# Computed values for crystals of space group R3 that contain oxygen: band gaps

The following table contains the band gaps of 10 crystals of space group R3 that contain oxygen. None of the values are measured. They were obtained from calculations with mBJ in VASP 6.6.1. Structural relaxation was done separately, with PBEsol, before the properties were calculated. The mean atomic mass needs no calculation, since it is determined by the formula of each crystal.

| crystal | mean atomic mass (u) | band gap (eV) |
|---|---|---|
| ScAlO3 | 24 | 5.735 |
| AlGa3O6 | 33 | 5.351 |
| ScGa2InO6 | 40 | 4.830 |
| Ga3In3WO12 | 49 | 4.124 |
| Na2TaNbO6 | 42 | 3.626 |
| MgZnSn2O6 | 42 | 3.583 |
| YScBi2O6 | 65 | 3.287 |
| GaIn2BiO6 | 60 | 3.199 |
| Hf2ZnHgO6 | 72 | 3.154 |
| InNi2SbO6 | 45 | 2.108 |

Of all the entries, InNi2SbO6 shows the smallest band gap and ScAlO3 the largest, with values of 2.108 eV and 5.735 eV respectively. In general, the band gap is smaller where the mean atomic mass is higher, with some exceptions. The comparison of YScBi2O6 with InNi2SbO6 runs against this pattern. Although YScBi2O6 has a higher mean atomic mass (65 u versus 45 u), its band gap of 3.287 eV is larger than that of InNi2SbO6 (2.108 eV). Likewise, Ga3In3WO12 has a higher mean atomic mass than MgZnSn2O6 (49 u and 42 u, respectively), and yet its band gap is larger, with 4.124 eV compared with 3.583 eV. The mean band gap is 4.617 eV among the 3 crystals that contain scandium and 3.592 eV among those that do not. Not all of these crystals are necessarily obtainable in practice, since calculations like these cannot show that, and some exist only on paper.